Table of maximum atomic spin moments for crystals that contain sulfur

This table holds calculated maximum atomic spin moments for 9 crystals that contain sulfur. The method is SCAN, the program VASP. The crystal structures come from an earlier relaxation with PBE+D3(BJ). The mean atomic mass is not a calculated result but follows from the formula.

\begin{tabular}{lrrr}
\hline
crystal & structure & max. spin moment of an atom (μB) & mean atomic mass (u) \\
\hline
ReWTeS3 & P3m1 & 0.51 & 99 \\
TaReSe2S2 & P3m1 & 0.00 & 98 \\
ReMoTeS3 & P3m1 & 0.51 & 84 \\
VWSe2S2 & P3m1 & 1.00 & 76 \\
VMoSe2S2 & P-6m2 & 1.09 & 61 \\
VWS4 & P-6m2 & 0.97 & 61 \\
VSbS4 & P3m1 & 1.35 & 50 \\
TiVS4 & P-3m1 & 1.14 & 38 \\
NiPS3 & C2/m & 1.37 & 37 \\
\hline
\end{tabular}

The largest maximum atomic spin moment in the table belongs to NiPS3, 1.37 μB, the smallest to TaReSe2S2, 0.00 μB. Mean atomic mass and maximum atomic spin moment tend to move in opposite directions, a higher mean atomic mass mostly paired with a smaller maximum atomic spin moment. Compare ReWTeS3 with TaReSe2S2: mean atomic mass 99 u against 98 u, maximum atomic spin moment 0.51 μB against 0.00 μB. The mean atomic mass of ReWTeS3 is higher, and still its maximum atomic spin moment is larger. Not all of these crystals need be makeable, and calculations of this kind cannot tell. Some exist only on paper.